Calculations with r2SCAN in the unnamed code give the density and volume per atom of the 7 crystals of two elements listed in the table below. One column stands apart: the mean atomic mass is fixed by the formula and is not a result of the calculations.

\begin{tabular}{lrrr}
\hline
crystal & density (g/cm³) & mean atomic mass (u) & volume per atom (Å³) \\
\hline
ZnAu (CsCl type) & 14.0 & 131.2 & 15.6 \\
CoHg3 (Cu3Au type) & 13.7 & 165.2 & 20.1 \\
Cd2Ru (P6/mmm) & 10.3 & 108.6 & 17.5 \\
OsC2 (Pn-3m) & 8.7 & 71.4 & 13.6 \\
SrPd2 (cubic Laves) & 8.2 & 100.2 & 20.2 \\
TlBr3 (Cu3Au type) & 6.1 & 111.0 & 30.4 \\
LiI (rock salt) & 4.1 & 66.9 & 27.2 \\
\hline
\end{tabular}

On the whole, the density is higher where the mean atomic mass is higher. This is a tendency, not a strict law. TlBr3 is an exception: its mean atomic mass is higher than that of OsC2 (111.0 u against 71.4 u), yet its density is lower, 6.1 g/cm³ against 8.7 g/cm³.

One might expect TlBr3, with its heavier atoms, to be the denser crystal. It is the less dense one because its volume per atom is 30.4 Å³, against 13.6 Å³ for OsC2, and density is mean atomic mass divided by this volume. Of all the crystals in the table, ZnAu has the highest density, 14.0 g/cm³, and LiI the lowest, 4.1 g/cm³.